The table below lists the volume per atom and lattice parameter c of 9 crystals of space group P-42m. All values were calculated with WC using GPAW 26.7.0.

| crystal | volume per atom (Å³) | c (Å) |
|---|---|---|
| GaInB2N4 | 9.2 | 4.4604 |
| Al2GaInN4 | 12.0 | 4.5671 |
| YAlGa2N4 | 12.8 | 4.6187 |
| Sc2GaInN4 | 13.9 | 4.7561 |
| Y2GaInN4 | 15.6 | 4.9106 |
| AlGaB2P4 | 15.7 | 5.2055 |
| AlGaB2As4 | 18.0 | 5.4125 |
| Ga2CdSe4 | 25.4 | 5.8891 |
| In2CdSe4 | 28.1 | 5.9001 |

When the crystals are sorted by the volume per atom, they fall in exactly the same order as when sorted by the lattice parameter c, without exception. The largest volume per atom in the table is found for In2CdSe4 (28.1 Å³), and the smallest volume per atom for GaInB2N4 (9.2 Å³).